This table lists the distance to the site's neighbours and change in volume per atom of 6 iodine-doped crystals that contain bromine. All values were calculated with MACE-MPA-0 in MACE.

| crystal | crystal structure | defect | mean distance to neighbours (Å) | change in volume (%) |
|---|---|---|---|---|
| Cs2AgBiBr6 | Fm-3m | I-doped, cell of 30 atoms | 2.988 | 1.236 |
| YBi2BrO4 | P4/mmm | I-doped, cell of 32 atoms | 3.744 | 1.439 |
| CuBr | zinc blende | I-doped, cell of 32 atoms | 2.583 | 1.173 |
| Cs2BrCl | R-3m | I-doped, cell of 28 atoms | 3.769 | 1.290 |
| Mg3Br4F2 | I4/mmm | I-doped, cell of 36 atoms | 2.901 | 0.965 |
| Ac2BrClO2 | P4mm | I-doped, cell of 24 atoms | 3.757 | 3.015 |

Which crystal has the largest change in volume per atom? It is I-doped Ac2BrClO2, at 3.015 %. The smallest belongs to I-doped Mg3Br4F2, at 0.965 %. Now compare distance to the site's neighbours and change in volume per atom. Crystals with a larger distance to the site's neighbours mostly have a larger change in volume per atom as well. This is a tendency, not a strict rule. The trend does not hold for every pair. Compare I-doped Cs2BrCl with I-doped YBi2BrO4. The distance to the site's neighbours of I-doped Cs2BrCl is 3.769 Å, that of I-doped YBi2BrO4 is 3.744 Å. But the change in volume per atom of I-doped Cs2BrCl is smaller, at 1.290 % against 1.439 %. I-doped YBi2BrO4 and I-doped Ac2BrClO2 have nearly equal distance to the site's neighbours, 3.744 Å and 3.757 Å. Yet for I-doped YBi2BrO4 the change in volume per atom is 1.439 %, and for I-doped Ac2BrClO2 it is 3.015 %.